This data set lists the lattice parameter a and band gap of 6 crystals of space group P-6m2 that contain bromine, all calculated with LDA in GPAW 26.7.0.

| crystal | a (Å) | band gap (eV) |
|---|---|---|
| Y2BrNF2 | 3.87 | 2.463 |
| Sc2BrNF2 | 3.66 | 1.641 |
| La2BrNF2 | 4.13 | 1.562 |
| Mg2PBr | 4.54 | 0.707 |
| TaAsBr | 3.16 | 0.000 |
| Zn2PBr | 4.24 | 0.000 |

There is no evident connection between the band gap and the lattice parameter a of the crystals listed here. The lattice parameter a ranges from 3.16 Å for TaAsBr up to 4.54 Å for Mg2PBr. The lattice parameter a increases throughout the series Sc2BrNF2 3.66 Å, Y2BrNF2 3.87 Å, La2BrNF2 4.13 Å, in which only one element changes, going down its group.

Calculated with LDA, band gaps are usually somewhat smaller than their measured counterparts.